Calculated minimum direct gaps of crystals that contain aluminium

This page collects calculated minimum direct gaps for 10 crystals that contain aluminium. The calculations used RPBE as implemented in VASP. The geometries used here were relaxed with PBE in a separate step. The mean atomic mass is not a calculated result. It follows from the formula.

```
crystal            structure  mean atomic mass (u)  minimum direct gap (eV)
Al4C3                   R-3m                 20.57                    2.000
YSc3AlN5                 R3m                 32.08                    1.166
Al2InN3               I4/mmm                 35.13                    2.849
AlInO3                   R3c                 37.96                    2.410
InAlN2                  P3m1                 42.45                    0.642
LaAlO3      cubic perovskite                 42.78                    3.688
AlGaIn2N4                 Cm                 47.80                    0.616
Al2Cu2Se3S                C2                 56.25                    1.131
GaAlSb2                  R3m                 85.06                    0.258
InAlSb2                  R3m                 96.33                    0.295
```

Crystals with a higher mean atomic mass mostly have a smaller minimum direct gap. An exception appears with LaAlO3, whose mean atomic mass of 42.78 u exceeds that of YSc3AlN5 (32.08 u). Its minimum direct gap, 3.688 eV, is nevertheless larger than that of YSc3AlN5, 1.166 eV. Across the table the minimum direct gap ranges from 0.258 eV for GaAlSb2 to 3.688 eV for LaAlO3. With a mean atomic mass of 42.45 u for InAlN2 and 42.78 u for LaAlO3, the two are close in mean atomic mass, yet their minimum direct gaps differ clearly: 0.642 eV against 3.688 eV.